Here we list maximum atomic spin moment and maximum gap near the Fermi level for 14 point defects in crystals that contain germanium. The calculations used HSE06 and were run in the unnamed plane-wave code. Before these calculations, all structures had been relaxed with PBE.

<table>
<tr><th>crystal</th><th>crystal structure</th><th>defect</th><th>max. spin moment of an atom (μB)</th><th>max. gap near the Fermi level (eV)</th></tr>
<tr><td>Si3GeO8</td><td>P2/m</td><td>Bi-doped, cell of 48 atoms</td><td>0.16</td><td>2.094</td></tr>
<tr><td>SiGeO4</td><td>P2_1/c</td><td>Bi-doped, cell of 48 atoms</td><td>0.15</td><td>1.565</td></tr>
<tr><td>Si2GeSnO8</td><td>Cmmm</td><td>Si vacancy, cell of 23 atoms</td><td>0.68</td><td>2.274</td></tr>
<tr><td>Si7Ge6Sn</td><td>R3m</td><td>H interstitial, cell of 43 atoms</td><td>0.02</td><td>0.425</td></tr>
<tr><td>Mg2TiGeO6</td><td>R3</td><td>F-doped, cell of 40 atoms</td><td>0.62</td><td>3.767</td></tr>
<tr><td>Ge2SiN4</td><td>Pm</td><td>In-doped, cell of 42 atoms</td><td>0.38</td><td>3.089</td></tr>
<tr><td>Zn2GeSnO6</td><td>R3</td><td>N-doped, cell of 40 atoms</td><td>0.64</td><td>2.628</td></tr>
<tr><td>Ti3GeO8</td><td>P2/m</td><td>Ti vacancy (site 1 of 2), cell of 47 atoms</td><td>0.75</td><td>2.072</td></tr>
<tr><td>GeSnO4</td><td>P2_1/c</td><td>Ge vacancy, cell of 35 atoms</td><td>0.70</td><td>1.021</td></tr>
<tr><td>ZnCdGeSnO6</td><td>R3</td><td>Al-doped, cell of 40 atoms</td><td>0.11</td><td>2.959</td></tr>
<tr><td>Si2GeN4</td><td>I-42d</td><td>N vacancy, cell of 27 atoms</td><td>0.10</td><td>1.389</td></tr>
<tr><td>Si3Ge3N8</td><td>Imm2</td><td>Ga-doped, cell of 28 atoms</td><td>0.13</td><td>2.501</td></tr>
<tr><td>Si2GeO6</td><td>C2</td><td>F interstitial, cell of 37 atoms</td><td>0.57</td><td>4.210</td></tr>
<tr><td>Ge3N4</td><td>Fd-3m</td><td>C-doped, cell of 28 atoms</td><td>0.35</td><td>1.519</td></tr>
</table>

Knowing the maximum atomic spin moment of a crystal here does not help predict its maximum gap near the Fermi level. Among these crystals, the maximum atomic spin moment of the Ti vacancy in Ti3GeO8 is largest, at 0.75 μB. The maximum atomic spin moment of the H interstitial in Si7Ge6Sn is smallest, at 0.02 μB. Of the crystals listed, 9 contain oxygen. On average their maximum atomic spin moment is 0.49 μB. The other crystals average 0.20 μB.